Calculations with PBEsol in VASP 6.6.1 gave volume per atom, density and maximum atomic spin moment for 9 crystals of space group P4/mmm. The table collects the results. The mean atomic mass is taken from the formula, not from the calculations.

```
crystal      volume per atom (Å³)  mean atomic mass (u)  density (g/cm³)  max. spin moment of an atom (μB)
Cs4LiCoBr8                  42.13                    88             3.48                               1.5
YVAs2                       20.26                    72             5.94                               1.9
EuTiSO2                     14.65                    53             5.98                               6.5
TiFePd6                     14.24                    93            10.82                               3.3
Fe2Pd9Pt                    14.20                   105            12.32                               3.2
Ba2VMoO6                    12.39                    52             6.93                               0.5
MnFe6Pd                     11.65                    62             8.85                               2.4
Sr2TiVO6                    11.48                    37             5.35                               0.5
LiMg14FeO16                  9.30                    21             3.68                               4.0
```

In the table, 3 crystals contain vanadium. Their mean maximum atomic spin moment is 1.0 μB, against 3.5 μB for the rest. In this table the maximum atomic spin moment and the density show no clear relation.